FLEUR calculations at the PBE level provide the minimum direct gaps listed here for 9 crystals of space group R-3m that contain bromine. All calculations start from structures relaxed with PBEsol. Mean atomic masses in the table follow from the formulas and are not results of the calculations.

| crystal | mean atomic mass (u) | minimum direct gap (eV) |
|---|---|---|
| Tl2BrCl | 131 | 2.1 |
| In2BrCl | 86 | 1.0 |
| NaAgBr2 | 73 | 2.3 |
| Li3AgBr4 | 56 | 3.0 |
| K2BrCl | 48 | 4.7 |
| K5BrCl4 | 42 | 4.7 |
| Na2BrF | 36 | 3.1 |
| Na5BrCl4 | 34 | 4.3 |
| Li5BrCl4 | 26 | 5.3 |

Minimum direct gap ranges from 1.0 eV for In2BrCl to 5.3 eV for Li5BrCl4. As a rule, a larger minimum direct gap goes with a lower mean atomic mass in this table, though not in every case. One exception is K2BrCl: its minimum direct gap is larger than that of Na2BrF (4.7 eV against 3.1 eV), yet its mean atomic mass is higher (48 u against 36 u). Minimum direct gap follows no single direction along Li5BrCl4 5.3 eV, Na5BrCl4 4.3 eV, K5BrCl4 4.7 eV, where one element moves down its group.